## The mean nearest-neighbour distance and minimum direct gap of films with (11-20) faces that contain arsenic, as calculated

All values in the table come from PBE calculations in VASP 6.6.1, and they cover the mean nearest-neighbour distance and minimum direct gap of 16 films with (11-20) faces that contain arsenic.

```
crystal	crystal structure	film	mean nearest-neighbour distance (Å)	minimum direct gap (eV)
Ga5As4P(11-20)	R3m	4.0 Å	2.397	1.8
In5As3P2(11-20)	R3m	4.3 Å	2.564	1.7
AlGa2AsP2(11-20)	P3m1	7.9 Å	2.374	1.5
Ga2InSbAs2(11-20)	P3m1	4.3 Å	2.519	1.5
Al4GaAs5(11-20)	R3m	8.1 Å	2.460	1.5
AlIn2AsP2(11-20)	P3m1	8.3 Å	2.475	1.4
In2AsN(11-20)	P3m1	3.9 Å	2.207	1.2
Al3Sb2As(11-20)	P3m1	8.6 Å	2.574	1.1
In5AsP4(11-20)	R3m	8.5 Å	2.565	1.1
Ga2SbAs(11-20)	P3m1	6.3 Å	2.524	1.0
GaIn2As3(11-20)	P3m1	8.6 Å	2.568	0.9
Al2In3As4P(11-20)	R3m	6.3 Å	2.537	0.7
GaInAsN(11-20)	R3m	7.4 Å	2.177	0.5
Cd2Si2BiAs3(11-20)	–	8 Å, Bi at the surface	2.460	0.4
Al5As4P(11-20)	R3m	6.0 Å	2.431	0.4
Al4GaSbAs4(11-20)	R3m	6.2 Å	2.493	0.2
```

In terms of mean nearest-neighbour distance, the range runs from 2.177 Å for GaInAsN(11-20) up to 2.574 Å for Al3Sb2As(11-20). For these crystals, the mean nearest-neighbour distance does not follow the minimum direct gap in any obvious way.